**Calculated change in volume per atom and distance to the site's neighbours, point defects in crystals that contain zirconium**

Calculated values of change in volume per atom and distance to the site's neighbours for 12 point defects in crystals that contain zirconium are given below. All runs used EAM in LAMMPS 22 Jul 2025.

| crystal | crystal structure | defect | change in volume (%) | mean distance to neighbours (Å) |
|---|---|---|---|---|
| ZrMo2 | cubic Laves | Ta-doped, cell of 24 atoms | −0.57 | 3.1522 |
| Zr3Ag | P4/mmm | Pd-doped, −1% biaxial strain in the (001) plane, cell of 32 atoms | −0.11 | 3.1146 |
| ZrAl | WC type | W-doped, cell of 36 atoms | −1.12 | 3.0467 |
| ZrTi2 | P-6m2 | Ta-doped, cell of 36 atoms | −0.88 | 2.9613 |
| ZrCu4Ag | F-43m | Ta-doped, cell of 24 atoms | −0.53 | 2.8718 |
| ZrNi2 | cubic Laves | 12.5% Ti | −0.75 | 2.8515 |
| ZrCu5 | F-43m | Ti-doped, cell of 24 atoms | 0.23 | 2.8309 |
| Zr2Ni | I4/mcm | 12.5% Ag | 2.99 | 2.8115 |
| ZrNi5 | F-43m | Ti-doped, cell of 24 atoms | −0.10 | 2.7687 |
| ZrNi3 | P6_3/mmc | Al-doped, cell of 24 atoms | 2.59 | 2.6826 |
| ZrCo2 | cubic Laves | 25% Mo | 9.41 | 2.5242 |
| ZrFe2 | cubic Laves | Cu-doped, cell of 24 atoms | 0.21 | 2.4499 |

In most cases, a crystal with a larger change in volume per atom showed a smaller distance to the site's neighbours. One case ran the other way: Pd-doped Zr3Ag, with the larger change in volume per atom (−0.11 % against −0.75 % for ZrNi2 with 12.5% Ti), had a distance to the site's neighbours of 3.1146 Å, larger than the 2.8515 Å of ZrNi2 with 12.5% Ti. The comparison of Zr2Ni with 12.5% Ag with Cu-doped ZrFe2 likewise gave an exception. With 2.99 %, Zr2Ni with 12.5% Ag had the larger change in volume per atom (0.21 % for Cu-doped ZrFe2), but its distance to the site's neighbours (2.8115 Å) was larger than that of Cu-doped ZrFe2 (2.4499 Å). The largest distance to the site's neighbours in the table was found for Ta-doped ZrMo2, at 3.1522 Å. The smallest distance to the site's neighbours was that of Cu-doped ZrFe2, at 2.4499 Å.